**Crystals that contain boron and their calculated formation energy and volume per atom**

In this exercise we examine 15 crystals that contain boron. The table reports their formation energy and volume per atom, each calculated with LDA as implemented in Quantum ESPRESSO.

| crystal | structure | formation energy (eV/atom) | volume per atom (Å³) |
|---|---|---|---|
| B2PN | P-3m1 | 0.94 | 7.5 |
| CrBC | P-6m2 | 0.17 | 7.1 |
| BAs | P6_3/mmc | 0.45 | 17.6 |
| GaB2P3 | P3m1 | -0.21 | 13.8 |
| BN | P-6m2 | -1.55 | 8.6 |
| MgNi3B | Pm-3m | -0.27 | 10.8 |
| TaReB4 | P-6m2 | -0.40 | 9.1 |
| Sc3BN4 | P3m1 | -1.45 | 12.0 |
| B2AsN | P-6m2 | 0.63 | 12.8 |
| MoBC | P-6m2 | 0.31 | 8.3 |
| B2SbN | P-6m2 | 1.53 | 14.9 |
| WBC | P-6m2 | 0.59 | 8.8 |
| AlB3As2P2 | R3m | -0.14 | 14.4 |
| BN | WC type | 0.93 | 5.7 |
| B3SbAsP | P3m1 | 0.08 | 14.0 |

Among these crystals, B2SbN has the highest formation energy and BN (P-6m2) the lowest. In this table, the formation energy and the volume per atom show no clear relation to each other. The formation energy increases steadily along CrBC 0.17 eV/atom, MoBC 0.31 eV/atom, WBC 0.59 eV/atom, where one element is replaced by the next one down its group.

With LDA, calculated volumes generally fall short of measured ones by a small amount, so that densities come out slightly too high.